The table below lists 12 films with (010) faces with their electron affinity and mean nearest-neighbour distance. All of these values come from PBEsol calculations run in VASP.

```
crystal            crystal structure    film  electron affinity (eV)  mean nearest-neighbour distance (Å)
CaMgC2N4(010)                   C2/m   6.9 Å                   1.698                                1.481
TiO2(010)                     P2_1/c   7.3 Å                   3.845                                1.835
InAlN2(010)                   Pna2_1  13.3 Å                   4.306                                1.928
HfSnO4(010)                   P2_1/m   6.9 Å                   4.091                                1.988
Al3SbPN(010)                      Cm   5.4 Å                   4.739                                2.086
ZrTiS4(010)                   P2_1/m   7.3 Å                   5.067                                2.316
Al4AsP3(010)                      Cm   7.8 Å                   4.452                                2.349
AlGa3Sb4(010)                     Cm   4.3 Å                   3.889                                2.611
Sc2Ge2Te3Se2(010)                 Cm   8.5 Å                   3.892                                2.679
In2SbAs(010)                      Cm  20.1 Å                   4.351                                2.680
BiSbSe3(010)                      Cc  14.9 Å                   4.182                                2.685
Tl2BiSbSe4(010)                 C2/m   4.2 Å                   3.320                                2.744
```

Of all the crystals here, Tl2BiSbSe4(010) has the largest mean nearest-neighbour distance, at 2.744 Å, and CaMgC2N4(010) has the smallest, at 1.481 Å. Knowing the electron affinity of a crystal here doesn't let you guess its mean nearest-neighbour distance. There is no clear pattern between them.